Sheets that contain tin: band gap and energy above the bulk

The table lists band gap and energy above the bulk for 13 sheets that contain tin, calculated with rev-vdW-DF2 in Quantum ESPRESSO 7.5.

```
crystal	form	band gap (eV)	energy above the bulk (J/m²)
ReSnS4	2 layers	0.00	0.873
HgSnS2	single layer	0.00	0.749
GeSnS2	4 layers	0.37	0.627
Ge2Sn2TeSe3	2 layers	0.45	0.494
ZrSnF6	2 layers	4.14	0.470
SnPbTe2	3 layers	0.32	0.467
Si4Ge2SnC3	single layer	0.00	0.318
SnBiSbS4	2 layers	0.58	0.316
SnSeS	4 layers	0.48	0.311
Hf2SnS6	2 layers	0.90	0.307
ZnSnTe2	single layer	1.03	0.307
CaSnI2F2	2 layers	1.53	0.278
HfSnO3	2 layers	2.62	0.193
```

The highest energy above the bulk in the table belongs to ReSnS4 (0.873 J/m²), the lowest to HfSnO3 (0.193 J/m²). There is a general tendency for a higher energy above the bulk to go with a smaller band gap. The tendency does not hold for ZrSnF6 and SnSeS. Although the energy above the bulk of ZrSnF6 is higher (0.470 J/m² compared with 0.311 J/m²), its band gap of 4.14 eV is larger than the 0.48 eV of SnSeS. ZrSnF6 and SnPbTe2 have nearly the same energy above the bulk (0.470 J/m² and 0.467 J/m²), yet their band gaps differ clearly: 4.14 eV and 0.32 eV.